The table below lists the density and volume per atom of 16 crystals of space group Pm that contain silicon. I calculated all values with r2SCAN in VASP 6.6.1.

| crystal | density (g/cm³) | volume per atom (Å³) |
|---|---|---|
| SiGeSn4As8 | 4.8 | 28.8 |
| K8SiSn3O12 | 3.7 | 16.6 |
| HfTiSiGe | 8.3 | 16.4 |
| Zr2TaWSi4 | 8.5 | 16.1 |
| Zr2PdWSi4 | 7.6 | 15.9 |
| ZrNbRu2Si2 | 8.0 | 15.3 |
| Pt3IrSi4 | 12.5 | 14.8 |
| Ti5Pt3Si8 | 7.4 | 14.7 |
| CoPdPt6Si8 | 11.1 | 14.6 |
| HfV2NiSi4 | 6.8 | 13.7 |
| Ni2PdPtSi4 | 8.2 | 13.5 |
| Ni3PdSi4 | 6.5 | 12.7 |
| CoNi3Si2Ge2 | 7.3 | 12.5 |
| Co4SiGe3 | 8.0 | 12.4 |
| ZrSiGe2O8 | 5.5 | 9.8 |
| Si3C3N8 | 3.3 | 8.3 |

- SiGeSn4As8 has the largest volume per atom here (28.8 Å³), while Si3C3N8 sits at the other end with 8.3 Å³.
- There is no obvious pattern connecting the density with the volume per atom in this set.
- The rule I rely on here is simple. Divide the mean atomic mass, in u, by the volume per atom, in Å³, and multiply by 1.6605 to get the density in g/cm³.